## Calculated Fermi velocity and minimum optical phonon frequency for crystals of two elements

For 7 crystals of two elements, the table gives Fermi velocity and minimum optical phonon frequency. Everything in it was computed with PBEsol in the unnamed plane-wave code.

<table>
<tr><th>crystal</th><th>structure</th><th>mean Fermi velocity (×10⁵ m/s)</th><th>min. optical phonon at Γ (cm⁻¹)</th></tr>
<tr><td>CrS</td><td>NiAs type</td><td>3.136</td><td>190.1</td></tr>
<tr><td>LaSi</td><td>Cmcm</td><td>3.291</td><td>110.2</td></tr>
<tr><td>RbN2</td><td>I4/mmm</td><td>3.445</td><td>165.1</td></tr>
<tr><td>ZrSe2</td><td>fluorite</td><td>3.519</td><td>127.9</td></tr>
<tr><td>Ta3Ag</td><td>Cu3Au type</td><td>3.788</td><td>120.6</td></tr>
<tr><td>PtTe</td><td>WC type</td><td>5.220</td><td>56.8</td></tr>
<tr><td>AgMo</td><td>Cmmm</td><td>5.909</td><td>84.2</td></tr>
</table>

At the top end for minimum optical phonon frequency is CrS with 190.1 cm⁻¹. At the bottom is PtTe with 56.8 cm⁻¹. The minimum optical phonon frequency and the Fermi velocity tend to move in opposite directions here. Where the minimum optical phonon frequency is higher, the Fermi velocity is usually lower. ZrSe2 doesn't fit that tendency. Its minimum optical phonon frequency is higher than that of LaSi (127.9 cm⁻¹ against 110.2 cm⁻¹), yet its Fermi velocity is higher (3.519 ×10⁵ m/s against 3.291 ×10⁵ m/s).